The table below lists the electron affinity and minimum direct gap of 10 films with (010) faces. All values were calculated with r2SCAN in GPAW. The atomic positions and cell shapes come from an earlier relaxation with PBE.

| crystal | crystal structure | film | electron affinity (eV) | minimum direct gap (eV) |
|---|---|---|---|---|
| Si3GeSn2(010) | Cm | 4.1 Å, H-capped | 3.09 | 2.04 |
| AlIn4As5(010) | Cm | 4.3 Å | 3.51 | 1.96 |
| AlGa2N3(010) | Imm2 | 4.8 Å | 3.97 | 2.26 |
| AlGa5As6(010) | Cm | 12.2 Å | 4.02 | 1.42 |
| GaAlP2(010) | Pmc2_1 | 20.2 Å | 4.05 | 1.96 |
| GaInS3(010) | Cm | 7.7 Å | 4.30 | 2.31 |
| Al3GaAs3P(010) | Cm | 10.0 Å | 4.43 | 1.49 |
| Al2Ga2InAs5(010) | Cm | 6.2 Å | 4.74 | 1.06 |
| Cu2SnS3(010) | Cc | 5.8 Å | 4.84 | 0.42 |
| HfTiS4(010) | Pc | 12.4 Å | 5.25 | 1.18 |

The minimum direct gap spans a range from 0.42 eV for Cu2SnS3(010) up to 2.31 eV for GaInS3(010). These are the smallest and largest values in the table. There is a tendency in the table: where the minimum direct gap is larger, the electron affinity is usually smaller. It is a tendency, not a strict law, so some crystals may not follow it. We can see an exception when we compare GaInS3(010) with AlIn4As5(010). GaInS3(010) has the larger minimum direct gap (2.31 eV against 1.96 eV), and yet its electron affinity of 4.30 eV is larger than the 3.51 eV of AlIn4As5(010).